# Surface energy, mean nearest-neighbour distance and work function across films with (001) faces

The table covers 12 films with (001) faces. Each row gives the surface energy, mean nearest-neighbour distance and work function as calculated with PBEsol in VASP.

| crystal | crystal structure | film | surface energy (J/m²) | mean nearest-neighbour distance (Å) | work function (eV) |
|---|---|---|---|---|---|
| VS(001) | Pnma | 8.6 Å | 1.278 | 2.264 | 4.5 |
| Cd2Au3(001) | C2/m | 4.7 Å | 0.882 | 2.738 | 4.3 |
| Li2AgSn2(001) | I4_1/amd | 5.0 Å | 0.961 | 2.701 | 3.4 |
| ZrSi2(001) | Fddd | 4.5 Å | 1.839 | 2.506 | 3.7 |
| Ag2Au3(001) | Immm | 7.2 Å | 1.168 | 2.806 | 4.4 |
| Pd(001) | fcc | 3.9 Å | 1.910 | 2.690 | 5.2 |
| Co4Ni(001) | Immm | 18.3 Å | 2.961 | 2.401 | 4.5 |
| Co2SiGe(001) | P2_1 | 4.5 Å | 2.154 | 2.266 | 4.7 |
| Cu2Pt(001) | I4/mmm | 14.7 Å | 1.864 | 2.529 | 4.5 |
| Hf3C2N(001) | I4/mmm | 6.9 Å | 2.090 | 2.227 | 3.4 |
| NiRuSi2(001) | P2_1 | 4.6 Å | 2.091 | 2.352 | 4.5 |
| TiSe(001) | Pnma | 12.3 Å | 1.270 | 2.502 | 4.0 |

The surface energy and the mean nearest-neighbour distance tend to move in opposite directions in this table. The trend breaks for Pd(001) and VS(001). Although Pd(001) has the higher surface energy of the two (1.910 J/m² and 1.278 J/m²), its mean nearest-neighbour distance is larger, at 2.690 Å against 2.264 Å. Co4Ni(001) has the highest surface energy in the table at 2.961 J/m², and Cd2Au3(001) the lowest surface energy at 0.882 J/m².